Computed lattice parameter a, band gap, maximum zone-centre phonon frequency without LO shift and lattice parameter b of selected crystals of space group P2/m that contain oxygen

The table lists the lattice parameter a, band gap, maximum zone-centre phonon frequency without LO shift and lattice parameter b of 10 crystals of space group P2/m that contain oxygen, calculated with PBE in the unnamed code.

| crystal | a (Å) | band gap (eV) | max. phonon at Γ, no LO shift (cm⁻¹) | b (Å) |
|---|---|---|---|---|
| TaW3O8 | 5.000 | 0.0 | 683 | 2.744 |
| ZrSi3O8 | 4.380 | 1.3 | 886 | 2.831 |
| HfW3O8 | 4.970 | 0.0 | 729 | 2.864 |
| SiGe2SnO8 | 4.475 | 1.4 | 814 | 2.943 |
| ZrGe3O8 | 4.586 | 1.2 | 772 | 3.002 |
| ZrTi3O8 | 4.696 | 2.0 | 768 | 3.052 |
| Zr3GeO8 | 4.791 | 2.3 | 750 | 3.198 |
| ZrHf3O8 | 4.886 | 3.8 | 762 | 3.244 |
| KLaZrTiO6 | 5.617 | 2.1 | 765 | 4.066 |
| LiLaZrTiO6 | 5.455 | 2.0 | 762 | 4.079 |

A larger lattice parameter a mostly goes with a lower maximum zone-centre phonon frequency without LO shift in this table. One case against the trend: for KLaZrTiO6 the lattice parameter a is 5.617 Å and the maximum zone-centre phonon frequency without LO shift is 765 cm⁻¹, for HfW3O8 the lattice parameter a is 4.970 Å and the maximum zone-centre phonon frequency without LO shift is 729 cm⁻¹. The larger lattice parameter a here comes with the higher maximum zone-centre phonon frequency without LO shift.

PBE usually gives band gaps below the measured values.